Below, the distance to the site's neighbours and change in volume per atom of 12 point defects in crystals that contain gallium are shown. These values were obtained from PBEsol calculations in VASP.

```
crystal     crystal structure                      defect  mean distance to neighbours (Å)  change in volume (%)
Al3Ga2InN6               P3m1                      25% Si                            1.846                  1.92
AlGa4InP6                P3m1  Fe-doped, cell of 36 atoms                            2.262                 -0.78
GaAlP2                   P3m1  Se-doped, cell of 36 atoms                            2.520                  0.88
Ga3InN4                  P3m1   P-doped, cell of 32 atoms                            2.295                  3.68
GaIn2As3                I-4m2   P-doped, cell of 30 atoms                            2.483                 -0.78
Ga5InN6                  P3m1  Hg-doped, cell of 36 atoms                            2.246                  2.05
GaInSbP                  P3m1  Pb-doped, cell of 36 atoms                            2.773                  1.07
Al2Ga4AsP5                 Cm                      25% Sn                            2.571                  5.09
Ti2GaTlS6                Pmm2                    8.33% As                            2.433                -11.12
Ga6AsN5                  P3m1                    5.56% Sn                            2.153                  1.65
GaAlN2                     Cm  In-doped, cell of 36 atoms                            2.107                  2.29
Al3Ga2AsP4                R3m  Pb-doped, cell of 30 atoms                            2.672                  2.60
```

The change in volume per atom and the distance to the site's neighbours are not related in any clear way here. The change in volume per atom ranges from -11.12 % for Ti2GaTlS6 with 8.33% As to 5.09 % for Al2Ga4AsP5 with 25% Sn.